Electronic permittivity, shear modulus and transverse speed of sound for a set of crystals of four elements

The following table covers 15 crystals of four elements. The electronic permittivity, shear modulus and transverse speed of sound given there were calculated in the unnamed plane-wave code with PBEsol.

```
crystal,structure,electronic relative permittivity,shear modulus (GPa),transverse speed of sound (km/s)
Al2Au2SeS3,C2,8.12,19,1.75
Cs2LiGaH6,P-3m1,4.01,15,1.97
LiGaSnS4,I-4,5.63,16,2.14
ZnCdC2N4,P-3m1,4.82,25,2.32
La2YCu3O6,C2/m,5.01,29,2.33
Ca2Mg4Te3S3,C2/m,6.74,27,2.64
HfZnGa2N4,I-42m,6.53,67,3.01
MgZnIn4O8,F-43m,4.43,59,3.07
Sc2GeSnO7,Cm,3.97,45,3.18
ScGaIn2O6,P-6m2,4.67,67,3.34
TaNbGa2O8,P2,5.30,84,3.45
Mg2GeSnN4,Pc,5.59,70,3.83
Sr2HfGeO6,Fm-3m,4.37,108,3.90
ScAl3Ga2N6,Cm,5.56,86,4.49
Mg2SiGeN4,I-4,4.82,87,4.77
```

Crystals with a higher shear modulus tend, on the whole, to have a higher transverse speed of sound as well. This does not hold for HfZnGa2N4 and Sc2GeSnO7. The shear modulus of HfZnGa2N4 is higher, at 67 GPa against 45 GPa, but its transverse speed of sound is lower, at 3.01 km/s against 3.18 km/s. The shear modulus is highest for Sr2HfGeO6 and lowest for Cs2LiGaH6, at 108 GPa and 15 GPa. Of the crystals in the table, 3 contain sulfur. Their mean shear modulus is 21 GPa, while that of the others is 62 GPa.